# Comparing density, mean nearest-neighbour distance and minimum direct gap among crystals of three elements

The table below lists the calculated density, mean nearest-neighbour distance and minimum direct gap of 15 crystals of three elements, obtained with r2SCAN+rVV10 in VASP. Note on the columns: the mean atomic mass is derived from the formula, not from the calculations.

| crystal | structure | density (g/cm³) | mean nearest-neighbour distance (Å) | minimum direct gap (eV) | mean atomic mass (u) |
|---|---|---|---|---|---|
| AlBN2 | Pmm2 | 2.54 | 1.53 | 3.32 | 16.5 |
| GaAlP2 | R3m | 3.25 | 2.36 | 2.30 | 39.7 |
| Ti2CO2 | I-4m2 | 3.74 | 1.88 | 1.16 | 27.9 |
| AlIn2P3 | P3m1 | 4.09 | 2.45 | 1.71 | 58.3 |
| BaMg2As2 | P-3m1 | 4.17 | 2.83 | 2.02 | 67.2 |
| GeSnS2 | Pmn2_1 | 4.69 | 2.53 | 1.44 | 63.9 |
| LiZnN | half-Heusler | 5.00 | 2.10 | 1.07 | 28.8 |
| In3AsP2 | P3m1 | 5.06 | 2.56 | 0.65 | 80.2 |
| Li2PtH4 | I4/mmm | 5.46 | 1.80 | 2.64 | 30.4 |
| Ga2HgSe4 | I-4 | 6.08 | 2.45 | 1.38 | 93.7 |
| LaAlO3 | cubic perovskite | 6.60 | 2.04 | 4.11 | 42.8 |
| MgCd2O3 | P-3m1 | 6.99 | 2.24 | 1.20 | 49.5 |
| GePbC2 | P-6m2 | 7.13 | 2.03 | 0.39 | 76.0 |
| HgAs2O6 | P-31m | 7.20 | 1.90 | 2.20 | 49.6 |
| GeBi4Te7 | P-3m1 | 7.43 | 3.06 | 0.78 | 150.1 |

- There is a general trend for the mean atomic mass to be higher where the mean nearest-neighbour distance is larger.
- GaAlP2 does not fit this tendency: its mean nearest-neighbour distance is larger than that of GePbC2 (2.36 Å against 2.03 Å), yet its mean atomic mass is lower (39.7 u against 76.0 u).
- Of all entries, GeBi4Te7 shows the largest mean nearest-neighbour distance, 3.06 Å, and AlBN2 the smallest, 1.53 Å.